Crystals that contain oxygen compared by band gaps

Here we collect calculated band gaps for 10 crystals that contain oxygen. The calculations used HSE06 and were run in the unnamed code. The crystal structures had been relaxed with r2SCAN before these calculations. Keep in mind that the mean atomic mass is taken from the formula and is not an outcome of the calculations.

| crystal | mean atomic mass (u) | band gap (eV) |
|---|---|---|
| BaO (rock salt) | 76.7 | 3.3 |
| VWO4 (P2_1/m) | 49.8 | 0.0 |
| Ba3TaNbO8 (R3m) | 62.6 | 6.1 |
| KLiTa2O6 (R3m) | 50.4 | 3.3 |
| KScNb2O6 (P4/mmm) | 36.6 | 0.0 |
| LuVO4 (I4_1/amd) | 48.3 | 4.5 |
| NbFeO4 (P2/c) | 35.5 | 3.3 |
| TeO3 (R-3c) | 43.9 | 2.9 |
| Mg2SiGeO6 (C2/m) | 24.5 | 5.6 |
| Ta2O5 (Pmmn) | 63.1 | 3.8 |

Sorting the table by band gap does not bring the mean atomic mass into any recognizable order.